## Values of lattice parameter c and mean nearest-neighbour distance calculated for crystals of space group Cmc2_1 that contain sulfur

Listed below are the lattice parameter c and mean nearest-neighbour distance of 11 crystals of space group Cmc2_1 that contain sulfur, as calculated with MACE-MPA-0 using MACE 0.3.16. The column for the mean atomic mass contains no calculated results, since this quantity is determined by the formula.

| crystal | c (Å) | mean atomic mass (u) | mean nearest-neighbour distance (Å) |
|---|---|---|---|
| Ti2SN2 | 5.351 | 31 | 1.976 |
| Ag2GeS3 | 6.559 | 64 | 2.339 |
| Na2GeS3 | 5.923 | 36 | 2.414 |
| Zn3SO2 | 5.600 | 43 | 2.060 |
| Mg2CdSe2S | 6.896 | 59 | 2.532 |
| K3SbS4 | 7.857 | 46 | 2.693 |
| Mg3Se2S | 6.759 | 44 | 2.518 |
| Zn2CdS3 | 6.472 | 57 | 2.395 |
| Cd3Se2S | 7.077 | 88 | 2.638 |
| Mg2CdSeS2 | 6.763 | 51 | 2.512 |
| Zn3Se2S | 6.534 | 64 | 2.409 |

Of the crystals listed, K3SbS4 has the largest lattice parameter c (7.857 Å) and Ti2SN2 the smallest lattice parameter c (5.351 Å). Where the mean nearest-neighbour distance is larger, the lattice parameter c is mostly larger too. An exception to this trend is Na2GeS3: its mean nearest-neighbour distance is larger than that of Ag2GeS3 (2.414 Å vs 2.339 Å), yet its lattice parameter c is smaller (5.923 Å vs 6.559 Å).